**Results for crystals that contain tantalum: formation energy, mean nearest-neighbour distance and density**

Below are the formation energy, mean nearest-neighbour distance and density of 7 crystals that contain tantalum, all calculated with PET-OMAD-S using UPET 0.3.1.

| crystal | structure | formation energy (eV/atom) | mean nearest-neighbour distance (Å) | density (g/cm³) |
|---|---|---|---|---|
| TiTaNbAl9 | Cm | -0.38 | 2.695 | 5.0 |
| TaNbBiAs | Imm2 | -0.12 | 2.665 | 11.7 |
| TaPd5 | C2/m | -0.44 | 2.712 | 13.3 |
| Ta3WSi2 | Fmm2 | -0.51 | 2.567 | 14.1 |
| Ta4C3 | R3m | -0.64 | 2.184 | 14.9 |
| TaWN2 | P-6m2 | -0.84 | 2.189 | 15.7 |
| TaW | Cmme | -0.02 | 2.741 | 18.2 |

- The largest mean nearest-neighbour distance in the table belongs to TaW (2.741 Å), the smallest to Ta4C3 (2.184 Å).
- Crystals with a larger mean nearest-neighbour distance mostly have a higher formation energy as well.
- TaPd5 does not follow this: its mean nearest-neighbour distance is larger than that of TaNbBiAs (2.712 Å against 2.665 Å), yet its formation energy is lower (-0.44 eV/atom against -0.12 eV/atom).